UPET 0.3.1 calculations with PET-OMat-S provided the density, Poisson's ratio and Debye temperature of the 9 crystals of space group Pm in the table.

| crystal | density (g/cm³) | Poisson's ratio | elastic Debye temperature (K) |
|---|---|---|---|
| Pd3Pt2IrGe3 | 13.2 | 0.38 | 242 |
| PdPtSiGe | 10.4 | 0.34 | 291 |
| CoNi3Pt4Si8 | 9.4 | 0.32 | 381 |
| MnFe3Co2Ni6 | 8.5 | 0.31 | 434 |
| HfV2WSi4 | 8.2 | 0.28 | 454 |
| Fe3CoB4 | 7.1 | 0.27 | 750 |
| AlGa5SbAs5 | 4.9 | 0.24 | 307 |
| Si5PbN8 | 4.7 | 0.25 | 641 |
| AlGaSbAs | 4.5 | 0.25 | 293 |

The highest and lowest values of the density are those of Pd3Pt2IrGe3 (13.2 g/cm³) and AlGaSbAs (4.5 g/cm³). A higher Poisson's ratio tends to accompany a higher density, though not in every case. Although AlGaSbAs has a higher Poisson's ratio than AlGa5SbAs5 (0.25 and 0.24), its density of 4.5 g/cm³ is lower than the 4.9 g/cm³ of AlGa5SbAs5. The mean density is 11.0 g/cm³ for the 3 crystals that contain platinum and 6.3 g/cm³ for the rest.